This table holds calculated change in volume per atom and density of states near the Fermi level for 8 point defects in crystals that contain silicon. The method was PBEsol, run in VASP.

```
crystal     crystal structure                      defect  change in volume (%)  DOS within 0.4 eV of the Fermi level (states/eV per atom)
Be2Si2As3P                 Pm  Sb-doped, cell of 32 atoms                 2.371                                                        0.1
HfTi3Si4                   Pm                      25% Al                 3.311                                                        0.5
Si5Ge2C3                I-4m2                     6.67% N                 0.253                                                        0.2
Si5GeC4                  Imm2                       25% B                 3.764                                                        0.1
Pt2MoSi3               Pmc2_1  Al-doped, cell of 24 atoms                 0.435                                                        0.2
SiGe2Sn3                 P3m1                       25% P                -0.219                                                        0.2
NiSi2                fluorite                      25% Cu                 3.284                                                        0.3
CoSi2                fluorite  Ru-doped, cell of 24 atoms                 2.303                                                        0.4
```

Do not look for a pattern between density of states near the Fermi level and change in volume per atom here. The table shows none. Take the averages. The 3 crystals that contain germanium come to 0.2 states/eV per atom in density of states near the Fermi level, and the rest to 0.3 states/eV per atom.